# Minimum direct gaps of selected crystals of four elements

The table lists the minimum direct gaps of 13 crystals of four elements, calculated at the M06-SX level with VASP. Prior to these calculations, all structures had been relaxed using HSE06. The mean atomic mass is not a computed quantity but follows directly from the chemical formula.

| crystal | minimum direct gap (eV) | mean atomic mass (u) |
|---|---|---|
| YSc2InN4 (P4mm) | 1.7 | 43.7 |
| LuScNb2O8 (I-4m2) | 6.0 | 44.5 |
| LuScV2O8 (I-4m2) | 5.0 | 37.5 |
| InCuSi2O6 (R3) | 3.2 | 33.1 |
| HgPb5Se2S4 (P-6m2) | 1.9 | 126.9 |
| BaAgSeF (P4/nmm) | 2.4 | 85.8 |
| Zn2GaPN4 (I-4) | 4.8 | 35.9 |
| LuScAs2O8 (I-4m2) | 6.6 | 41.5 |
| LuScTa2O8 (I-4m2) | 6.3 | 59.2 |
| YBiSeO2 (Cmcm) | 3.1 | 81.8 |
| ZnSnAsP (I2_12_12_1) | 1.3 | 72.5 |
| Sc2GaInN4 (P4mm) | 1.9 | 41.3 |
| Sc2AlInN4 (P4mm) | 1.8 | 36.0 |

Within this table, no clear relation between the mean atomic mass and the minimum direct gap is apparent. The comparison of YSc2InN4 with LuScNb2O8 is instructive: the mean atomic mass is practically equal (43.7 u versus 44.5 u), while the minimum direct gap differs clearly (1.7 eV versus 6.0 eV).